The table lists the density and mean nearest-neighbour distance of 7 crystals that contain niobium, calculated with PBE+SOC in the unnamed code. The listed mean atomic mass derives from composition alone, not from the calculations.

| crystal | density (g/cm³) | mean atomic mass (u) | mean nearest-neighbour distance (Å) |
|---|---|---|---|
| LiNbO2 (P6_3/mmc) | 5.63 | 33.0 | 2.14 |
| NbC (rock salt) | 7.73 | 52.5 | 2.24 |
| NbN (rock salt) | 8.22 | 53.5 | 2.21 |
| TaNb (Cmmm) | 12.48 | 136.9 | 2.87 |
| NbW (CsCl type) | 13.52 | 138.4 | 2.81 |
| NbW (P4/mmm) | 13.51 | 138.4 | 2.79 |
| NbW (P4/nmm) | 13.52 | 138.4 | 2.79 |

Of all entries, TaNb has the largest mean nearest-neighbour distance, at 2.87 Å, and LiNbO2 the smallest mean nearest-neighbour distance, at 2.14 Å. A larger mean nearest-neighbour distance mostly goes with a higher density, though not in every case. TaNb runs against this trend: its mean nearest-neighbour distance is larger than that of NbW (P4/nmm) (2.87 Å against 2.79 Å), yet its density is lower (12.48 g/cm³ against 13.52 g/cm³).